Table of density and volume per atom for crystals that contain tungsten

We calculated the density and volume per atom of 6 crystals that contain tungsten with PBE. The calculations were run in the unnamed code. The results are in the table. The mean atomic mass follows from the formula alone. It is not a result of the calculations.

```
crystal	structure	mean atomic mass (u)	density (g/cm³)	volume per atom (Å³)
WC	CsCl type	97.93	16.0	10.19
Zr4W	P4/mmm	109.75	8.1	22.59
WI6	Fm-3m	135.03	4.1	55.30
CoW2	cubic Laves	142.20	14.6	16.18
Sr2Hf2W	P3m1	143.21	8.6	27.70
WTe	wurtzite	155.72	12.0	21.46
```

Of all the crystals, WC has the highest density (16.0 g/cm³). WI6 has the lowest density (4.1 g/cm³). In most cases, a larger volume per atom goes with a lower density. There may be exceptions. An exception is Sr2Hf2W. Its volume per atom is larger than that of Zr4W, at 27.70 Å³ against 22.59 Å³. Its density is higher, though, at 8.6 g/cm³ against 8.1 g/cm³. Density is mass per volume. Sr2Hf2W has more volume per atom than Zr4W, but its mean atomic mass is higher (143.21 u against 109.75 u). This is why Sr2Hf2W is the denser one.